### Calculated elastic constant C44 and mean nearest-neighbour distance of crystals of three elements

The table lists the elastic constant C44 and mean nearest-neighbour distance of 13 crystals of three elements, calculated with MACE-MPA-0 in MACE.

```
crystal   structure  C44 (GPa)  mean nearest-neighbour distance (Å)
MnBeN2     P6_3/mmc       12.8                                 1.93
ZrTiO4         R-3m      166.7                                 2.12
Y2Sc3N5      I4/mmm      149.4                                 2.26
GdYO2           R3m       26.0                                 2.27
LuNbC2         R-3m      149.2                                 2.30
SrWS4        I4_1/a       17.6                                 2.36
Fe3Bi3S8       R-3m       24.8                                 2.41
CoNi6Cu      P4/mmm      129.8                                 2.48
In5As2P3      I-4m2       35.0                                 2.61
Ca3SnO        Pm-3m       53.4                                 2.64
Mn2PdPt       F-43m       71.3                                 2.69
Ba3GeO4       Pm-3m       32.3                                 2.71
AlIn4Sb5        R3m       15.2                                 2.80
```

No consistent trend connects the mean nearest-neighbour distance with the elastic constant C44 here. A nearly equal mean nearest-neighbour distance does not imply a similar elastic constant C44: Y2Sc3N5 and GdYO2 show 2.26 Å and 2.27 Å, but 149.4 GPa and 26.0 GPa.